Density of states near the Fermi level and work function of films that contain nitrogen

We report the density of states near the Fermi level and work function of 8 films that contain nitrogen. The values were obtained from LDA calculations in SIESTA. Structural relaxation was carried out earlier with a separate method, r2SCAN.

```
crystal,crystal structure,film,DOS within 0.2 eV of the Fermi level (states/eV per atom),work function (eV)
ZrHf2TiN4(010),C2/m,4.7 Å,0.67,3.3
Nb6C5N(10-10),P-31m,13.8 Å,0.55,4.0
Ti3CN2(001),I4/mmm,6.4 Å,0.32,3.2
YZrN2(11-20),R-3m,13.2 Å,0.28,2.1
Zr2TaC2N(001),I4/mmm,13.7 Å,0.35,3.1
ZrTiN(100),Pmn2_1,4.7 Å,1.00,3.0
Nb2CrCN2(010),Imm2,8.6 Å,0.58,3.7
NbWCN(11-20),P3m1,8.7 Å,0.51,4.2
```

We find no clear link between the work function and the density of states near the Fermi level in this set. The density of states near the Fermi level is highest for ZrTiN(100) and lowest for YZrN2(11-20). A mean density of states near the Fermi level of 0.66 states/eV per atom is found for the 3 crystals that contain titanium, while the other crystals average 0.45 states/eV per atom.